### Density, lattice parameter c and volume per atom, crystals of space group R3 that contain selenium

Density, lattice parameter c and volume per atom were calculated for 6 crystals of space group R3 that contain selenium with PET-OMat-S+D3(BJ) in UPET and are collected below.

```
crystal     density (g/cm³)    c (Å)  volume per atom (Å³)
Sn3SeS5               4.740  17.5950                 23.18
Zr3SeS5               4.242  17.3334                 22.31
Sn3Se5S               5.720  17.9964                 25.26
Hf3Se5S               7.435  18.0828                 23.88
Zn2SiGeSe6            5.404  18.4453                 21.67
Sn3Se4S2              5.491  17.9005                 24.74
```

Of all entries, Zn2SiGeSe6 has the largest lattice parameter c and Zr3SeS5 the smallest (18.4453 Å and 17.3334 Å). In most rows a larger lattice parameter c goes with a higher density. Zn2SiGeSe6 and Sn3Se5S go against the trend. Lattice parameter c: 18.4453 Å and 17.9964 Å. Density: 5.404 g/cm³ and 5.720 g/cm³, so the density of Zn2SiGeSe6 is lower.